# Crystals of two elements: maximum zone-centre phonon frequency without LO shift, Debye temperature, Poisson's ratio and volume per atom

The following values of maximum zone-centre phonon frequency without LO shift, Debye temperature, Poisson's ratio and volume per atom were calculated for 13 crystals of two elements with r2SCAN, using VASP 6.6.1.

| crystal | structure | max. phonon at Γ, no LO shift (cm⁻¹) | elastic Debye temperature (K) | Poisson's ratio | volume per atom (Å³) |
|---|---|---|---|---|---|
| CdPt3 | Cu3Au type | 188.87 | 238.09 | 0.38 | 16.13 |
| PtS | P4_2/mmc | 472.55 | 238.03 | 0.39 | 18.67 |
| Si3Pb | Fmm2 | 468.61 | 304.59 | 0.27 | 25.70 |
| ScAs | rock salt | 232.13 | 424.73 | 0.23 | 20.58 |
| SrO | rock salt | 217.36 | 443.84 | 0.23 | 17.27 |
| Si7C | P-4m2 | 589.70 | 711.45 | 0.22 | 17.36 |
| NbSi | Cmmm | 410.20 | 483.52 | 0.29 | 15.68 |
| AlMo3 | Fm-3m | 330.61 | 382.70 | 0.36 | 15.34 |
| TiO2 | Pbcn | 817.40 | 728.44 | 0.32 | 10.26 |
| CaH2 | Pnma | 1170.27 | 611.71 | 0.21 | 11.84 |
| TaAl3 | I4/mmm | 368.78 | 535.60 | 0.18 | 15.62 |
| Cu3Ag | Cu3Au type | 228.86 | 325.13 | 0.35 | 12.97 |
| VMo | CsCl type | 299.77 | 381.26 | 0.38 | 14.33 |

The Debye temperature is mostly lower where the Poisson's ratio is higher, though not in every case. The tendency does not hold for TiO2 and ScAs. The Poisson's ratio of TiO2 is higher, 0.32 against 0.23, but its Debye temperature, 728.44 K, is higher than that of ScAs, 424.73 K. Of the crystals listed, PtS has the highest Poisson's ratio (0.39) and TaAl3 the lowest Poisson's ratio (0.18).